For 6 crystals of the Cu3Au type I give here the lattice parameter a, maximum atomic spin moment and elastic constant C44. The values come from my own calculations with r2SCAN, run in GPAW.

```
crystal   a (Å)  max. spin moment of an atom (μB)  C44 (GPa)
FeNi3    3.5197                             3.158        148
GaFe3    3.6557                             2.574        127
FePd3    3.8711                             3.474         96
MnPt3    3.9201                             3.955        113
MnAg3    4.0952                             4.251         54
Mn3Pb    4.1744                             3.829         23
```

Where one crystal has a higher elastic constant C44 than another, its lattice parameter a is usually smaller. MnPt3 has a higher elastic constant C44 than FePd3 (113 GPa against 96 GPa), yet its lattice parameter a is larger: 3.9201 Å against 3.8711 Å. The 3 crystals that contain manganese have a mean elastic constant C44 of 63 GPa. The others average 124 GPa. I find the highest elastic constant C44 for FeNi3 and the lowest for Mn3Pb, at 148 GPa and 23 GPa respectively.